This table summarises the work function and net spin moment per atom of 6 films with (010) faces. Each value comes from a WC calculation run in GPAW. These calculations start from structures that had already been relaxed with PBEsol.

```
crystal,crystal structure,film,work function (eV),net moment per atom (μB)
FeCo(010),–,"12 Å, Fe at the surface",5.0,2.2
FeB4(010),Pnnm,7.9 Å,5.8,0.1
Y2Mn2AlSb(010),Amm2,7.9 Å,3.4,0.8
Fe2Co3W(010),–,"12 Å, W at the surface",4.9,1.4
FeCoB(010),Ima2,7.5 Å,3.5,1.0
MgFeF4(010),Cmmm,10.2 Å,4.3,0.7
```

In this table, the work function and the net spin moment per atom show no clear relationship. FeB4(010) tops the table for work function with 5.8 eV, while Y2Mn2AlSb(010) comes last with 3.4 eV.